**Band gap, volume per atom, maximum atomic spin moment and formation energy for crystals of space group R-3, as calculated**

The table below lists the band gap, volume per atom, maximum atomic spin moment and formation energy of 7 crystals of space group R-3, all calculated with r2SCAN+rVV10 in VASP 6.6.1.

```
crystal  band gap (eV)  volume per atom (Å³)  max. spin moment of an atom (μB)  formation energy (eV/atom)
CrCl3              2.4                21.908                              2.96                      -1.558
CrSiS3             1.2                18.880                              3.05                      -0.887
CrSiSe3            1.1                22.059                              3.17                      -0.662
Mn3WO6             1.0                11.665                              4.48                      -2.167
Mn3TeO6            0.6                11.957                              4.53                      -1.793
CrSiTe3            0.6                28.020                              3.33                      -0.321
Mn3MoO6            0.3                11.422                              4.40                      -2.107
```

There is a tendency for the volume per atom and the formation energy to rise together: crystals with a larger volume per atom usually have a higher formation energy. One exception: CrCl3 has a larger volume per atom than CrSiS3 (21.908 Å³ against 18.880 Å³), while its formation energy is lower (-1.558 eV/atom against -0.887 eV/atom). With volumes per atom of 21.908 Å³ and 22.059 Å³, CrCl3 and CrSiSe3 are almost alike in this respect, yet the formation energy is -1.558 eV/atom for the one and -0.662 eV/atom for the other.